# Maximum zone-centre phonon frequency without LO shift, shear modulus and transverse speed of sound computed for crystals of space group Cm that contain germanium

For 11 crystals of space group Cm that contain germanium I have put together the maximum zone-centre phonon frequency without LO shift, shear modulus and transverse speed of sound below. None of these numbers are measured. They come from PET-OMat-S calculations run in UPET. Only the mean atomic mass is not a calculated value here. It is taken from the formula of each crystal.

```
crystal     mean atomic mass (u)  max. phonon at Γ, no LO shift (cm⁻¹)  shear modulus (GPa)  transverse speed of sound (km/s)
Mo3Si5Ge                   55.66                                   412                  155                              4.82
TaW3Si7Ge                  83.47                                   413                  148                              3.89
Si7Ge5                     46.65                                   473                   53                              3.87
W3Si4Ge2                   89.90                                   392                  145                              3.71
Si5Ge4PbC2                 55.18                                   727                   54                              3.35
ZrSi5Ge4C2                 45.52                                   653                   38                              3.08
Si2Ge7Sn3                  76.73                                   359                   34                              2.64
TiTaSiGe                   82.38                                   398                   57                              2.59
CoNi7SiGe7                 62.89                                   361                   52                              2.58
SiGe4Sn5                   91.22                                   339                   29                              2.36
Ge4TeSe2S5                 61.36                                   318                   10                              1.44
```

Si5Ge4PbC2 has the highest maximum zone-centre phonon frequency without LO shift in the table, at 727 cm⁻¹. The lowest maximum zone-centre phonon frequency without LO shift belongs to Ge4TeSe2S5, at 318 cm⁻¹. The maximum zone-centre phonon frequency without LO shift and the transverse speed of sound mostly move together in this table, with a higher maximum zone-centre phonon frequency without LO shift usually meaning a higher transverse speed of sound. An example that does not fit is Si5Ge4PbC2, whose maximum zone-centre phonon frequency without LO shift of 727 cm⁻¹ is higher than the 412 cm⁻¹ of Mo3Si5Ge, while its transverse speed of sound, at 3.35 km/s, is lower than the 4.82 km/s of Mo3Si5Ge. ZrSi5Ge4C2 and TaW3Si7Ge go against the trend as well. The maximum zone-centre phonon frequency without LO shift of ZrSi5Ge4C2 is higher (653 cm⁻¹ compared with 413 cm⁻¹), but its transverse speed of sound (3.08 km/s) is lower than that of TaW3Si7Ge (3.89 km/s).